**Computed Debye temperature and elastic constant C13 for a set of crystals that contain nickel**

For 14 crystals that contain nickel, the Debye temperature and elastic constant C13 were determined by calculation. The method was MACE-MPA-0 and the code was MACE. These calculations give no indication of whether each crystal can be synthesised, and some of them have so far been proposed only on paper.

| crystal | structure | elastic Debye temperature (K) | C13 (GPa) |
|---|---|---|---|
| Ni3Ag3Sn2 | P-6m2 | 240 | 80.6 |
| La2ZnGaNi8 | P-6m2 | 338 | 82.3 |
| La2GaInNi8 | P-6m2 | 319 | 83.3 |
| CoNi2Cu2 | R3m | 434 | 88.0 |
| Ni7Si4 | P-6m2 | 441 | 89.2 |
| InNiCuAg | P4/mmm | 236 | 103.1 |
| TiNiSi4 | P4/mmm | 564 | 107.1 |
| Mn2CoNi | P4/mmm | 472 | 125.9 |
| NiPd2PtGe2 | P-4m2 | 236 | 132.5 |
| HfNbNi6 | P-6m2 | 419 | 135.9 |
| FeNi6Sn | P4/mmm | 450 | 150.4 |
| Fe4Ni4Ir | I4/mmm | 400 | 156.6 |
| NiRu2SiGe2 | P3m1 | 153 | 176.3 |
| NiAgIr6 | P-6m2 | 315 | 203.4 |

Comparison of the elastic constant C13 with the Debye temperature reveals no consistent trend across these crystals. Of the crystals considered, TiNiSi4 has the highest Debye temperature, at 564 K, whereas NiRu2SiGe2 has the lowest, at 153 K. Among the 3 crystals that contain silver, the mean Debye temperature is 264 K. The remaining crystals have a mean of 384 K.